### Table of density and mean nearest-neighbour distance for crystals of space group P4/mmm

Using SevenNet with SevenNet-l3i5, we calculated the density and mean nearest-neighbour distance of 9 crystals of space group P4/mmm. Here are the numbers. Unlike the other columns, the mean atomic mass is simply worked out from the formula.

```
crystal	density (g/cm³)	mean nearest-neighbour distance (Å)	mean atomic mass (u)
Li4SO	1.780	2.202	13
Sc3TiAl2O9	4.053	1.975	25
Sr2MnAlO6	5.115	2.081	35
Al4GaCo5	6.701	2.470	47
SrZr2SnO6	5.444	2.269	48
MnAlNi2	6.887	2.518	50
TiAl2Bi3O9	8.508	2.051	58
FeRu	10.616	2.563	78
Pt2SeS	11.815	2.592	125
```

As a rule of thumb for this table, the higher the density, the larger the mean nearest-neighbour distance, although the trend is not strict. One exception is TiAl2Bi3O9 compared with SrZr2SnO6: TiAl2Bi3O9 has the higher density of the two (8.508 g/cm³ against 5.444 g/cm³), yet its mean nearest-neighbour distance is smaller (2.051 Å against 2.269 Å). For the mean nearest-neighbour distance, the range runs from 1.975 Å for Sc3TiAl2O9 up to 2.592 Å for Pt2SeS.